The values of density and mean nearest-neighbour distance below were calculated, not measured. They cover 18 crystals of space group Pmm2 and were obtained with PBE+D3 in CP2K. No calculation was needed for the mean atomic mass. The formula gives it.

| crystal | density (g/cm³) | mean nearest-neighbour distance (Å) | mean atomic mass (u) |
|---|---|---|---|
| In3Bi2Sb | 8.0 | 3.08 | 147.36 |
| Hg4Te2SeS | 7.7 | 2.68 | 146.07 |
| SrPbAsI | 4.5 | 2.95 | 124.16 |
| InAg2 | 9.4 | 2.92 | 110.19 |
| GaInSbAs | 5.4 | 2.61 | 95.31 |
| LuGaAsP | 5.6 | 2.51 | 87.65 |
| KTlSeO | 5.0 | 2.45 | 84.61 |
| GaIn3As3P | 5.2 | 2.57 | 83.74 |
| GaIn3As3N | 5.7 | 2.44 | 81.62 |
| AlGaIn2As4 | 5.0 | 2.53 | 78.25 |
| K2InTlSe2O2 | 4.5 | 2.42 | 73.42 |
| AlGaIn2As3P | 4.8 | 2.49 | 72.76 |
| AlGaIn2As2P2 | 4.5 | 2.47 | 67.27 |
| Al4Sb3P | 3.9 | 2.54 | 63.02 |
| KInSeO | 3.9 | 2.39 | 62.22 |
| AlGaIn2AsP3 | 4.3 | 2.45 | 61.77 |
| AlGaSbN | 5.2 | 2.15 | 58.12 |
| AlGaIn2P4 | 4.0 | 2.43 | 56.28 |

The mean atomic mass and the mean nearest-neighbour distance tend to rise together. KTlSeO and Al4Sb3P go against the tendency. The mean atomic mass is higher for KTlSeO, at 84.61 u against 63.02 u. Its mean nearest-neighbour distance is still smaller, at 2.45 Å against 2.54 Å. Of all entries, In3Bi2Sb has the largest mean nearest-neighbour distance (3.08 Å). AlGaSbN has the smallest (2.15 Å).